Each of the 15 crystals of two elements in the table has been treated with r2SCAN+D4 in the unnamed code, and the density, elastic constant C44, volume per atom and bulk modulus given there are the results of these calculations.

```
crystal	structure	density (g/cm³)	C44 (GPa)	volume per atom (Å³)	bulk modulus (GPa)
ZnSe	P4/nmm	5.3	14.84	22.6	25
BAs	zinc blende	5.3	160.61	13.5	144
GaAs	zinc blende	5.3	61.50	22.5	75
Bi5Sb3	R3m	8.6	18.32	34.2	35
CdSe	zinc blende	5.6	22.24	28.5	53
CdS	zinc blende	4.8	25.40	25.1	62
InAs	zinc blende	5.6	38.84	28.2	59
AgBr	zinc blende	5.2	3.14	30.0	34
CdTe	zinc blende	5.7	19.83	34.8	42
CdSe	P4/nmm	6.3	17.88	25.1	29
NaH	rock salt	1.5	24.19	13.7	25
CuBr	zinc blende	5.3	16.42	22.3	52
LiH	rock salt	0.8	52.54	7.9	36
AlAs	zinc blende	3.7	58.71	22.7	78
In2Au	antifluorite	10.1	27.12	23.3	74
```

Crystals with a higher bulk modulus tend to have a higher elastic constant C44 as well. The tendency is not without exceptions. Thus CuBr has a higher bulk modulus than NaH (52 GPa against 25 GPa), yet its elastic constant C44 is lower: 16.42 GPa compared with 24.19 GPa. Another departure concerns CdSe (zinc blende), whose bulk modulus of 53 GPa is higher than the 36 GPa of LiH. Even so, the elastic constant C44 of CdSe (zinc blende) (22.24 GPa) is lower than that of LiH (52.54 GPa). At the upper end of the elastic constant C44 values stands BAs with 160.61 GPa. The lower end is held by AgBr, with 3.14 GPa.